We report the density and mean nearest-neighbour distance of 13 crystals of space group P2, calculated at the r2SCAN level with VASP. Not all of these crystals are known to be makeable, since calculations of this kind cannot show that, and some exist only on paper.

```
crystal    density (g/cm³)  mean nearest-neighbour distance (Å)
TiSiGeO6               2.7                                 1.68
HfSiGeO6               3.9                                 1.69
ZrSiGeO6               2.9                                 1.69
HfSi2GeO8              5.9                                 1.81
Ge3SnO8                6.5                                 1.89
TiV2WO8                6.1                                 1.89
HfTi3O8                5.8                                 1.90
Hf2TiGeO8              6.8                                 1.93
LaYTaNbO8              6.7                                 1.99
ZnCdW2Se8              7.2                                 2.50
ZrTaMoSi6              6.7                                 2.56
ZrTaNbSi6              6.5                                 2.59
AlW3Mo4               12.8                                 2.70
```

- The mean nearest-neighbour distance is largest for AlW3Mo4 (2.70 Å) and smallest for TiSiGeO6 (1.68 Å).
- As a general tendency, the density is higher in crystals whose mean nearest-neighbour distance is larger.
- An exception appears for ZrTaNbSi6 and Hf2TiGeO8, where ZrTaNbSi6 has the larger mean nearest-neighbour distance (2.59 Å against 1.93 Å) but a lower density (6.5 g/cm³ against 6.8 g/cm³).